### Density, longitudinal speed of sound, heat capacity at 300 K and shear modulus across crystals that contain ruthenium

This table gives calculated density, longitudinal speed of sound, heat capacity at 300 K and shear modulus for 10 crystals that contain ruthenium. The calculations used PET-OMAD-S and were run in UPET.

| crystal | structure | density (g/cm³) | longitudinal speed of sound (km/s) | isobaric heat capacity at 300 K (J/(K·mol of atoms)) | shear modulus (GPa) |
|---|---|---|---|---|---|
| Al4CoRu3 | Im-3m | 7.67 | 6.7 | 22.3 | 108.77 |
| Al3RhRu2 | P-3m1 | 8.16 | 6.5 | 22.5 | 108.92 |
| TiNiRuSi2 | I-4m2 | 6.39 | 6.4 | 21.9 | 61.27 |
| VRuSi | half-Heusler | 6.63 | 6.2 | 22.9 | 39.07 |
| TiNbRu6 | P4/mmm | 11.07 | 6.0 | 24.2 | 105.52 |
| TaCo2Ru | P4/mmm | 13.25 | 5.7 | 23.4 | 133.12 |
| Sc2CuRu | P4/mmm | 6.55 | 5.3 | 23.9 | 51.15 |
| Sc4CuRu3 | Im-3m | 7.10 | 5.3 | 23.7 | 53.07 |
| YRu2Ge2 | I4/mmm | 8.38 | 5.0 | 23.6 | 56.29 |
| CaRu2As2 | I4/mmm | 7.34 | 4.9 | 23.7 | 55.53 |

The range of shear modulus runs from 39.07 GPa for VRuSi up to 133.12 GPa for TaCo2Ru. Crystals with a higher density tend to have a higher shear modulus as well. Sc4CuRu3 and TiNiRuSi2 run the other way. The density of Sc4CuRu3, at 7.10 g/cm³, is higher than the 6.39 g/cm³ of TiNiRuSi2, yet the shear modulus of Sc4CuRu3 is lower, at 53.07 GPa against 61.27 GPa.